**Crystals of the Cu3Au type: mean nearest-neighbour distance and transverse speed of sound**

Listed here are 14 crystals of the Cu3Au type with their mean nearest-neighbour distance and transverse speed of sound, all calculated with r2SCAN using the unnamed code.

```
crystal  mean nearest-neighbour distance (Å)  transverse speed of sound (km/s)
Rh3Ru                                 2.6829                              3.81
Al3Cu                                 2.7482                              3.32
AgMo3                                 2.8105                              2.99
Ni3Pd                                 2.5510                              2.98
PdIr3                                 2.7275                              2.75
VPt3                                  2.7564                              2.58
TiZn3                                 2.7422                              2.58
ThRh3                                 2.9011                              2.46
Cu3Ag                                 2.6351                              2.26
YPt3                                  2.8962                              2.19
ScIn3                                 3.1763                              1.89
Th3Sc                                 3.5149                              1.76
Ti3Ag                                 2.8841                              1.38
AgAu3                                 2.9094                              1.20
```

At 3.5149 Å, the mean nearest-neighbour distance of Th3Sc is the largest in the table. The mean nearest-neighbour distance of Ni3Pd, at 2.5510 Å, is the smallest. Crystals with a higher transverse speed of sound tend to have a smaller mean nearest-neighbour distance. AgMo3 is an exception: its transverse speed of sound is higher than that of Cu3Ag (2.99 km/s against 2.26 km/s), yet its mean nearest-neighbour distance is larger (2.8105 Å against 2.6351 Å).